### Bulk modulus, elastic constant C13 and elastic constant C33 across crystals that contain gallium

The table lists 8 crystals that contain gallium with their bulk modulus, elastic constant C13 and elastic constant C33. I calculated all values with PBEsol in VASP.

| crystal | bulk modulus (GPa) | C13 (GPa) | C33 (GPa) |
|---|---|---|---|
| LiGaS2 (R-3m) | 62.1 | 23.7 | 96 |
| Ga3As2P (P3m1) | 74.0 | 34.7 | 153 |
| GaAlN2 (P-4m2) | 195.2 | 152.8 | 275 |
| Al2Ga3SbAs4 (R3m) | 64.9 | 33.4 | 132 |
| Al4GaAs3P2 (I-4m2) | 77.3 | 57.7 | 116 |
| ZnGa2Se4 (I-4) | 42.9 | 33.0 | 67 |
| Ga2CoRu (P4/mmm) | 212.6 | 164.0 | 323 |
| GaAlAs2 (P4/mmm) | 86.6 | 49.3 | 162 |

I see a tendency for a higher elastic constant C13 to go with a higher bulk modulus. It is not without exceptions. I note an exception in Al4GaAs3P2 and GaAlAs2. The elastic constant C13 is 57.7 GPa for Al4GaAs3P2 and 49.3 GPa for GaAlAs2, and the bulk modulus is 77.3 GPa and 86.6 GPa, so the bulk modulus of Al4GaAs3P2 is lower. For bulk modulus, the range runs from 42.9 GPa for ZnGa2Se4 up to 212.6 GPa for Ga2CoRu.